Computed degree of spin polarisation near the Fermi level, net spin moment per atom, density of states near the Fermi level and Fermi velocity of crystals of three elements

Listed below are 16 crystals of three elements together with their degree of spin polarisation near the Fermi level, net spin moment per atom, density of states near the Fermi level and Fermi velocity. The values come from PW91 calculations performed in GPAW. The geometries were taken from an earlier relaxation performed with PBE.

```
crystal            degree of spin polarisation (%)  net moment per atom (μB)  DOS within 0.2 eV of the Fermi level (states/eV per atom)  mean Fermi velocity (×10⁵ m/s)
Mn2BiSb (P-6m2)                                2.1                      1.70                                                      0.532                           4.995
MnRh2Ge (Heusler)                             11.1                      1.17                                                      0.527                           3.790
CoPdGe (P3m1)                                 30.9                      0.34                                                      0.879                           2.813
CdNiS2 (R3m)                                  32.7                      0.29                                                      0.712                           3.085
Mn2TeS (R3m)                                  48.4                      2.41                                                      0.545                           1.793
NiCu2Pt (P3m1)                                53.2                      0.13                                                      0.977                           3.239
Co2PCl (P-4m2)                                55.0                      0.35                                                      1.186                           1.606
NiAg2Pt (P3m1)                                59.7                      0.20                                                      1.000                           3.132
Fe2NiPt (P3m1)                                63.8                      1.60                                                      1.010                           2.902
CoPdPt (P3m1)                                 66.0                      0.87                                                      1.116                           3.661
CoCuPd (P3m1)                                 66.2                      0.66                                                      1.048                           3.116
CoNi2Pd (P-6m2)                               71.0                      0.84                                                      1.268                           2.699
CoNiPd (P3m1)                                 72.2                      0.93                                                      1.253                           2.942
Fe2CoPd (P-6m2)                               73.0                      1.83                                                      1.257                           2.267
MnCo2Ge (Heusler)                             97.5                      1.25                                                      0.332                           4.959
LiNiO2 (R-3m)                                100.0                      0.25                                                      0.609                           1.580
```

Among the crystals listed, Mn2TeS has the largest net spin moment per atom, at 2.41 μB, while NiCu2Pt has the smallest, at 0.13 μB. Comparing the net spin moment per atom with the density of states near the Fermi level across the table reveals no consistent pattern. Of the crystals in the table, 4 contain manganese. Their mean net spin moment per atom is 1.63 μB, while that of the rest is 0.69 μB.